# Crystals that contain tellurium and their minimum direct gap, formation energy and effective electron mass

For 10 crystals that contain tellurium, we calculated the minimum direct gap, formation energy and effective electron mass with r2SCAN as implemented in the unnamed code.

```json
[
  {"crystal": "Hf4TeSe2S5 (Cm)", "minimum direct gap (eV)": 0.32, "formation energy (eV/atom)": -1.63, "electron mass (mₑ)": 0.28},
  {"crystal": "Mg4TeSe2S (P3m1)", "minimum direct gap (eV)": 2.24, "formation energy (eV/atom)": -1.39, "electron mass (mₑ)": 0.24},
  {"crystal": "Ca2Zn3Te3Se2 (R3m)", "minimum direct gap (eV)": 0.99, "formation energy (eV/atom)": -1.05, "electron mass (mₑ)": 0.19},
  {"crystal": "Rb5AgTe3 (P-62m)", "minimum direct gap (eV)": 1.49, "formation energy (eV/atom)": -0.95, "electron mass (mₑ)": 0.29},
  {"crystal": "Lu2GeTe (I-42d)", "minimum direct gap (eV)": 0.67, "formation energy (eV/atom)": -0.72, "electron mass (mₑ)": 0.86},
  {"crystal": "MgCd4Te4S (Cm)", "minimum direct gap (eV)": 1.35, "formation energy (eV/atom)": -0.70, "electron mass (mₑ)": 0.13},
  {"crystal": "MgCd5Te4Se2 (P3m1)", "minimum direct gap (eV)": 0.91, "formation energy (eV/atom)": -0.70, "electron mass (mₑ)": 0.12},
  {"crystal": "MgZn2PbTe4 (P-4m2)", "minimum direct gap (eV)": 1.76, "formation energy (eV/atom)": -0.56, "electron mass (mₑ)": 0.26},
  {"crystal": "Cd2Pb3Te3Se2 (Cm)", "minimum direct gap (eV)": 1.46, "formation energy (eV/atom)": -0.47, "electron mass (mₑ)": 0.66},
  {"crystal": "Zn2HgTe3 (P1)", "minimum direct gap (eV)": 0.64, "formation energy (eV/atom)": -0.30, "electron mass (mₑ)": 0.10}
]
```

For these crystals, knowing the formation energy says little about the effective electron mass. A mean formation energy of -1.24 eV/atom is found for the 3 crystals that contain sulfur, while the other crystals average -0.68 eV/atom.